Results for films with (001) faces: electron affinity, ionisation energy and band gap

For 10 films with (001) faces, the electron affinity, ionisation energy and band gap were calculated with VASP at the PBE level. The results are given in the table. Prior to these calculations, the structures were relaxed with PBEsol.

```
crystal       crystal structure             film  electron affinity (eV)  ionisation energy (eV)  band gap (eV)
GeTe(001)             rock salt            4.3 Å                    3.92                     4.3           0.36
PbS(001)              rock salt            8.9 Å                    3.42                     4.3           0.93
Ge2SnO6(001)               C2/c            8.0 Å                    5.93                     7.0           1.08
Ge(001)                P4_32_12  8.8 Å, H-capped                    3.72                     5.1           1.39
Mg2ZnO3(001)             I4/mmm           12.7 Å                    2.26                     4.5           2.20
AlH3(001)                  Pnnm            8.6 Å                    3.50                     5.7           2.23
ZrHfO4(001)              P2_1/c            5.4 Å                    3.14                     6.7           3.58
SiO2(001)              P4_12_12            8.7 Å                    4.50                     8.1           3.59
HfO2(001)              I4_1/amd            7.8 Å                    2.15                     5.9           3.76
ZrO2(001)                P2_1/c            5.2 Å                    3.09                     7.1           3.99
```

A higher ionisation energy is, in most cases, accompanied by a larger band gap. A departure from this tendency is seen for Ge2SnO6(001) and AlH3(001). Although the ionisation energy of Ge2SnO6(001) (7.0 eV) is higher than that of AlH3(001) (5.7 eV), its band gap is smaller, at 1.08 eV against 2.23 eV.